The table lists the ionisation energy and electron affinity of 6 sheets that contain tin. All values were calculated with PBE+D3 in CP2K. Before these calculations, the structures were relaxed with PBE+D3(BJ).

| crystal | form | ionisation energy (eV) | electron affinity (eV) |
|---|---|---|---|
| SnO | single layer | 5.36 | 2.370 |
| ZnSn2O3 | single layer | 5.15 | 2.824 |
| SnSe2 | 3 layers | 5.90 | 5.293 |
| SnSeS | 3 layers | 6.13 | 5.331 |
| GeSn2Se6 | single layer | 5.80 | 5.430 |
| SnS2 | 2 layers | 6.88 | 5.454 |

Of all entries, SnS2 has the largest electron affinity (5.454 eV). SnO has the smallest (2.370 eV). The ionisation energy tends to be higher in crystals whose electron affinity is larger. Compare ZnSn2O3 and SnO. The electron affinity is 2.824 eV for ZnSn2O3 and 2.370 eV for SnO. The ionisation energy of ZnSn2O3, 5.15 eV, is nevertheless lower than that of SnO, 5.36 eV.